## Debye temperature and Poisson's ratio across crystals of space group Pmma

Let's start with the table. It has 11 crystals of space group Pmma, and the Debye temperature and Poisson's ratio for each come from calculations with SevenNet-l3i5 in SevenNet.

| crystal | elastic Debye temperature (K) | Poisson's ratio |
|---|---|---|
| Sr2SiGeO6 | 668 | 0.24 |
| TiSiO4 | 466 | 0.39 |
| Fe2CoNi | 426 | 0.36 |
| CaScAl4 | 425 | 0.29 |
| YScAl4 | 411 | 0.30 |
| HfRuSi2 | 336 | 0.33 |
| Ni2CuGe2 | 329 | 0.36 |
| TaNbP2 | 286 | 0.39 |
| HfPdSi2 | 284 | 0.35 |
| CrFeTe2 | 258 | 0.23 |
| GeSn | 177 | 0.38 |

Poisson's ratio and Debye temperature don't seem to be connected in any clear way for these crystals.